PBEsol calculations in the unnamed code supply the maximum gap near the Fermi level, distance to the site's neighbours and substitution energy for the 8 point defects in crystals that contain barium of this table.

<table>
<tr><th>crystal</th><th>crystal structure</th><th>defect</th><th>max. gap near the Fermi level (eV)</th><th>mean distance to neighbours (Å)</th><th>substitution energy (eV)</th></tr>
<tr><td>BaSi2</td><td>Pnma</td><td>Fe-doped, cell of 48 atoms</td><td>0.23</td><td>2.38</td><td>2.865</td></tr>
<tr><td>BaWO4</td><td>I4_1/a</td><td>Rb-doped, cell of 24 atoms</td><td>4.64</td><td>2.84</td><td>5.503</td></tr>
<tr><td>Ba2LaRuO6</td><td>R-3</td><td>Cl-doped, cell of 30 atoms</td><td>0.97</td><td>2.39</td><td>1.203</td></tr>
<tr><td>BaY2O4</td><td>spinel</td><td>Ca-doped, cell of 56 atoms</td><td>3.40</td><td>2.30</td><td>-0.421</td></tr>
<tr><td>Ba2MgAs2</td><td>Cmc2_1</td><td>Cs-doped, cell of 30 atoms</td><td>0.91</td><td>3.47</td><td>2.523</td></tr>
<tr><td>Ba2LaNbO6</td><td>C2/m</td><td>Sc-doped, cell of 40 atoms</td><td>2.93</td><td>2.16</td><td>-0.710</td></tr>
<tr><td>Ba3SrMo4O16</td><td>P1</td><td>F-doped, cell of 48 atoms</td><td>3.22</td><td>2.04</td><td>0.478</td></tr>
<tr><td>BaNi2As2O8</td><td>R-3</td><td>In-doped, cell of 52 atoms</td><td>0.92</td><td>2.15</td><td>-0.717</td></tr>
</table>

The highest substitution energy is found for Rb-doped BaWO4 and the lowest for In-doped BaNi2As2O8, with 5.503 eV and -0.717 eV. Crystals with a higher substitution energy tend to have a larger distance to the site's neighbours, though not in every case. F-doped Ba3SrMo4O16 runs against this: its substitution energy is higher than that of Sc-doped Ba2LaNbO6 (0.478 eV against -0.710 eV), yet its distance to the site's neighbours is smaller (2.04 Å against 2.16 Å).

The defects carry no charge, and the energies assume exchange of atoms with the pure elements.